# Table of electron affinity, ionisation energy and minimum direct gap for a set of films with (11-20) faces that contain phosphorus

The table below lists the electron affinity, ionisation energy and minimum direct gap of 10 films with (11-20) faces that contain phosphorus, as calculated with r2SCAN+rVV10 in VASP 6.6.1. All calculations start from structures that had previously been relaxed with PBEsol.

\begin{tabular}{lrrrrr}
\hline
crystal & crystal structure & film & electron affinity (eV) & ionisation energy (eV) & minimum direct gap (eV) \\
\hline
Mg2PCl(11-20) & P-6m2 & 11.2 Å & 3.1 & 5.119 & 2.093 \\
In3As2P(11-20) & P3m1 & 8.5 Å & 3.9 & 5.258 & 1.319 \\
Ga2In2AsP2N(11-20) & – & 8 Å, N at the surface & 4.1 & 5.397 & 1.304 \\
Ga4AsPN2(11-20) & – & 7 Å, P at the surface & 4.4 & 5.293 & 0.860 \\
GaInSbP(11-20) & P3m1 & 8.4 Å & 3.9 & 5.037 & 1.271 \\
Ga2In2SbAsP2(11-20) & – & 8 Å, Sb at the surface & 3.7 & 5.249 & 1.763 \\
Al2SbP(11-20) & R3m & 10.3 Å & 4.6 & 5.191 & 1.044 \\
Al3Ga2AsP4(11-20) & R3m & 5.8 Å & 5.1 & 5.720 & 0.626 \\
In2SbP(11-20) & P3m1 & 4.4 Å & 3.6 & 5.441 & 1.802 \\
GaInAsP(11-20) & – & 8 Å, As at the surface & 3.8 & 5.455 & 1.799 \\
\hline
\end{tabular}

The largest minimum direct gap in the table belongs to Mg2PCl(11-20) (2.093 eV), the smallest to Al3Ga2AsP4(11-20) (0.626 eV). Where the electron affinity is larger, the minimum direct gap is usually smaller. The comparison of Ga2In2AsP2N(11-20) with GaInSbP(11-20) runs against this tendency. Although the electron affinity of Ga2In2AsP2N(11-20) is larger, at 4.1 eV compared with 3.9 eV, its minimum direct gap of 1.304 eV is larger than the 1.271 eV of GaInSbP(11-20).